The table contains 8 crystals of three elements together with their band gaps, which were calculated with LMBJ in VASP 6.6.1. All crystals had first been relaxed with r2SCAN, and these structures were then used for the calculations. The mean atomic mass was not calculated in the runs. It was worked out from the chemical formula.

\begin{tabular}{lrrr}
\hline
crystal & structure & band gap (eV) & mean atomic mass (u) \\
\hline
TaNbAs2 & Pc & 0.000 & 105.92 \\
Zr3HfO8 & R-3m & 4.723 & 48.35 \\
AlGaTe2 & I4/mcm & 0.596 & 87.98 \\
MgZn3O4 & P-4m2 & 3.177 & 35.56 \\
Mg6Te5Se & C2/m & 1.179 & 71.90 \\
NbRhSi & half-Heusler & 0.493 & 74.63 \\
SrMg2O3 & Immm & 5.567 & 30.70 \\
ZnCd3Te4 & P3m1 & 1.775 & 114.13 \\
\hline
\end{tabular}

- Of all the crystals in the table, SrMg2O3 had the largest band gap (5.567 eV), and TaNbAs2 had the smallest band gap (0.000 eV).
- When the crystals were compared, those with a higher mean atomic mass mostly had a smaller band gap.
- This did not hold for ZnCd3Te4 and NbRhSi. The mean atomic mass of ZnCd3Te4 was higher, 114.13 u against 74.63 u, yet its band gap was larger, 1.775 eV against 0.493 eV.
- Splitting the table into the 3 crystals that contain oxygen and the rest gave a mean band gap of 4.489 eV for the first group and 0.809 eV for the second.